# Debye temperature, mean nearest-neighbour distance and bulk modulus of crystals of three elements

We calculate the Debye temperature, mean nearest-neighbour distance and bulk modulus of 12 crystals of three elements with r2SCAN, using the unnamed plane-wave code, and collect the results in the table below.

```
crystal,structure,elastic Debye temperature (K),mean nearest-neighbour distance (Å),bulk modulus (GPa)
Sc2InN3,I4/mmm,705,2.23,202.38
Li2ZrF6,P-31m,498,2.01,65.99
In2SbAs,Pmm2,222,2.71,49.38
SrTiO3,R3m,559,2.07,153.45
KGdTe2,R-3m,189,3.23,29.36
TaMoN2,P-6m2,612,2.20,358.24
ZnCdO2,Cm,289,2.02,126.60
In4BiAs3,P-43m,213,2.70,50.50
TaAgO3,cubic perovskite,483,2.14,226.57
Y2CuO4,I4/mmm,489,2.10,160.64
BaTiSe3,cubic perovskite,264,2.74,66.05
Li2HfF6,P-31m,426,2.01,66.70
```

Sc2InN3 has the highest Debye temperature in the table (705 K), and KGdTe2 has the lowest Debye temperature (189 K). A higher Debye temperature largely goes together with a higher bulk modulus, though not for every pair of crystals. The tendency does not hold for Li2ZrF6 and ZnCdO2. With a Debye temperature of 498 K, Li2ZrF6 exceeds ZnCdO2 (289 K) in this respect, but its bulk modulus of 65.99 GPa is lower than that of ZnCdO2, which is 126.60 GPa.